Density of states near the Fermi level, maximum atomic spin moment, work function and mean nearest-neighbour distance across a set of films with (100) faces

This section collects the density of states near the Fermi level, maximum atomic spin moment, work function and mean nearest-neighbour distance of 10 films with (100) faces. Every value was obtained from PBE calculations carried out in Quantum ESPRESSO.

| crystal | crystal structure | film | DOS within 0.2 eV of the Fermi level (states/eV per atom) | max. spin moment of an atom (μB) | work function (eV) | mean nearest-neighbour distance (Å) |
|---|---|---|---|---|---|---|
| Ni2Au(100) | C2/m | 6.5 Å | 1.567 | 0.77 | 5.10 | 2.5361 |
| MnMo(100) | Cmmm | 9.3 Å | 0.991 | 3.57 | 3.83 | 2.5495 |
| CaMnSi(100) | P4/nmm | 3.9 Å | 0.850 | 3.02 | 2.67 | 2.5560 |
| MnCuSb(100) | – | 8 Å, Mn at the surface | 0.779 | 3.70 | 4.21 | 2.6308 |
| MnCoAs2(100) | Pmn2_1 | 6.9 Å | 0.601 | 3.16 | 4.69 | 2.3346 |
| MnCoB2(100) | Pmn2_1 | 9.1 Å | 0.518 | 2.65 | 4.96 | 1.9401 |
| VO2(100) | – | 9 Å, O at the surface | 0.409 | 1.01 | 5.81 | 1.8401 |
| VWO4(100) | Cmmm | 13.3 Å | 0.388 | 1.26 | 4.67 | 1.9030 |
| TiVO4(100) | Cmmm | 9.8 Å | 0.341 | 0.76 | 5.96 | 1.8676 |
| TiNbO4(100) | I-4m2 | 5.9 Å | 0.319 | 0.17 | 3.69 | 1.9101 |

At 3.70 μB, the maximum atomic spin moment of MnCuSb(100) is largest among these crystals, and at 0.17 μB, that of TiNbO4(100) is smallest. Sorting the crystals by mean nearest-neighbour distance reveals a general tendency for the maximum atomic spin moment to be larger where the mean nearest-neighbour distance is larger. A counterexample is provided by TiNbO4(100), whose mean nearest-neighbour distance of 1.9101 Å is larger than the 1.8401 Å of VO2(100), while its maximum atomic spin moment of 0.17 μB is smaller than that of VO2(100), which is 1.01 μB. The same kind of departure appears for Ni2Au(100) and MnCoB2(100). The mean nearest-neighbour distance is larger for Ni2Au(100) than for MnCoB2(100) (2.5361 Å and 1.9401 Å), and yet the maximum atomic spin moment of Ni2Au(100) is smaller (0.77 μB, compared with 2.65 μB). Averaged over the 5 crystals that contain manganese, the maximum atomic spin moment is 3.22 μB, compared with 0.79 μB for the others. The mean nearest-neighbour distance is nearly identical for Ni2Au(100) and MnMo(100), at 2.5361 Å and 2.5495 Å, but their maximum atomic spin moment differs markedly, being 0.77 μB and 3.57 μB respectively.